The table lists the elastic constant C33, elastic constant C13 and band gap of 6 crystals that contain sulfur, calculated with PBEsol in VASP 6.6.1. Whether each of these crystals can actually be made is not established by such calculations. Some are known only on paper.

<table>
<tr><th>crystal</th><th>structure</th><th>C33 (GPa)</th><th>C13 (GPa)</th><th>band gap (eV)</th></tr>
<tr><td>CaYPS</td><td>P4/mmm</td><td>170.92</td><td>25</td><td>0.000</td></tr>
<tr><td>ZnAlSbS</td><td>R3m</td><td>116.49</td><td>34</td><td>0.000</td></tr>
<tr><td>SnPb4Te3S2</td><td>R-3m</td><td>70.35</td><td>40</td><td>0.231</td></tr>
<tr><td>CdS</td><td>wurtzite</td><td>95.47</td><td>45</td><td>1.086</td></tr>
<tr><td>Cd2SeS</td><td>I-42d</td><td>69.20</td><td>51</td><td>0.713</td></tr>
<tr><td>Zn2HgS3</td><td>I-4m2</td><td>95.78</td><td>62</td><td>0.885</td></tr>
</table>

Band gap and elastic constant C13 are positively correlated in this set: crystals whose band gap is larger mostly have a higher elastic constant C13. CdS and Cd2SeS run counter to this tendency. With 1.086 eV, CdS has a larger band gap than Cd2SeS with 0.713 eV, but a lower elastic constant C13: 45 GPa compared with 51 GPa.